Crystals of four elements and their calculated formation energy, density of states near the Fermi level and density

Calculations with PBE in VASP supply the formation energy, density of states near the Fermi level and density of 19 crystals of four elements, and these values make up the table below. The mean atomic mass in the table is not a result of the calculations. It follows directly from the chemical formula.

```
crystal	structure	formation energy (eV/atom)	DOS within 0.2 eV of the Fermi level (states/eV per atom)	density (g/cm³)	mean atomic mass (u)
HfSnPbC	P3m1	0.7408	0.7	9.722	129.1
Ta2SbPS2	Cm	-0.5892	0.3	8.190	96.5
LaNdCrGa6	F-43m	-0.4902	1.0	6.892	83.7
Sr2ScVO6	P4/mmm	-2.8859	0.1	4.780	36.7
CaFeCoP2	I-4m2	-0.8625	0.5	5.029	43.4
TiMoSi2Ge2	C2	-0.3403	0.5	6.448	57.5
CsLuMn2O6	P-6m2	-1.7143	0.1	6.501	51.4
TiAlCoW	Pmmm	-0.1441	1.1	9.291	79.4
InB4Sb4As	R3m	0.3364	0.2	5.732	72.0
Ti4MoCN4	R3m	-1.3361	0.4	6.027	35.5
KCuMoN2	P-4m2	0.0611	0.6	4.487	45.3
YScCoNi	Pmc2_1	-0.3176	0.9	5.691	62.9
Ba2RuPbO6	C2/m	-1.6613	0.3	7.482	67.9
NbWCN	Pmm2	-0.6342	0.1	11.639	75.7
MnNiTeSe	P3m1	-0.2142	0.5	7.055	80.1
Ti3VCN	Imm2	-0.9258	0.5	4.862	36.8
Mn3Cd2Ni3C2	P4mm	0.0259	0.8	8.181	59.0
Ni3Pd2PtSi2	Pm	-0.4725	0.5	10.264	80.0
BaNiCuAs2	I-4m2	-0.5703	0.6	6.531	81.9
```

In most cases, the crystals whose density is higher are also those whose mean atomic mass is higher. Consider, as a counterexample, NbWCN and LaNdCrGa6. The density is 11.639 g/cm³ for NbWCN and 6.892 g/cm³ for LaNdCrGa6, whereas the mean atomic mass is 75.7 u and 83.7 u, so the mean atomic mass of NbWCN is lower despite its higher density.

The atoms of LaNdCrGa6 occupy 20.2 Å³ each, compared with 10.8 Å³ for those of NbWCN. This difference in volume is what makes LaNdCrGa6 less dense than NbWCN, even though its atoms are heavier on average. A comparison of Ta2SbPS2 and Mn3Cd2Ni3C2 is instructive. Their densities nearly coincide, at 8.190 g/cm³ and 8.181 g/cm³, while their mean atomic masses are 96.5 u and 59.0 u.